Comparing films with (110) faces that contain nickel by surface energy and mean nearest-neighbour distance

In this example, UPET and PET-OMat-S were used to calculate the surface energy and mean nearest-neighbour distance for 16 films with (110) faces that contain nickel, and the results are collected in the table below.

```
crystal         crystal structure    film  surface energy (J/m²)  mean nearest-neighbour distance (Å)
NiSi2(110)               fluorite  13.5 Å                    1.1                                 2.32
Ni(110)                       fcc   3.7 Å                    2.4                                 2.35
Fe5Co2Ni3(110)               P2/m   4.3 Å                    2.3                                 2.40
Fe3Ni(110)                  Fm-3m   7.9 Å                    2.2                                 2.43
TiZnNiCu(110)                P4mm   4.3 Å                    1.4                                 2.44
CoNi(110)                  P4/mmm   5.2 Å                    2.5                                 2.45
AlCoNiRu(110)               F-43m   4.1 Å                    2.0                                 2.46
MnFe2Ni3(110)                Pmmm   6.1 Å                    2.0                                 2.47
Al5Ni4Pt(110)              P4/mmm   8.2 Å                    1.4                                 2.47
FeNi(110)                  P4/mmm   7.1 Å                    2.5                                 2.47
Al3NiRu(110)                 I4mm   8.7 Å                    1.6                                 2.49
AlGaNiPd(110)                P4mm   8.3 Å                    1.1                                 2.50
Zn2NiPt(110)                 Pmmm   4.3 Å                    1.2                                 2.54
NiAu(110)                  P4/mmm   4.2 Å                    1.3                                 2.59
NiPt(110)                  P4/mmm  11.4 Å                    2.1                                 2.61
FeNiPt2(110)               P4/mmm   7.7 Å                    2.1                                 2.62
```

The 5 crystals that contain iron have a mean surface energy of 2.2 J/m². For the others, the mean is 1.6 J/m². Within this table, knowing the surface energy of a crystal does not help to predict its mean nearest-neighbour distance in any clear way.